**Crystals that contain hafnium compared by bulk modulus and volume per atom**

The table below lists the bulk modulus and volume per atom of 12 crystals that contain hafnium, as calculated with HSE06 in the unnamed code.

```
crystal,structure,bulk modulus (GPa),volume per atom (Å³)
Hf3InN4,Pm-3m,250,11.92
HfMnIrGe,F-43m,221,14.63
HfIn3N4,Pm-3m,186,12.66
HfMoSi2C4,P3m1,201,12.18
HfTa2SiC4,P3m1,195,13.47
Hf3TiO8,Immm,228,12.00
HfVSn2O8,Immm,226,11.59
HfV3Co4,Im-3m,159,13.43
HfTi2C3,Immm,261,10.86
MgHfF6,R-3,72,15.86
HfTaAl4,F-43m,140,16.34
Zr3HfCN3,Pm-3m,270,12.04
```

At the upper end of the volume per atom values stands HfTaAl4, with 16.34 Å³. At the lower end stands HfTi2C3, with 10.86 Å³. A tendency can be seen for the volume per atom to be smaller in those crystals whose bulk modulus is higher. HfMnIrGe and HfIn3N4 illustrate that the relation is not strict: HfMnIrGe has the higher bulk modulus of the two (221 GPa against 186 GPa), yet the larger volume per atom (14.63 Å³ against 12.66 Å³).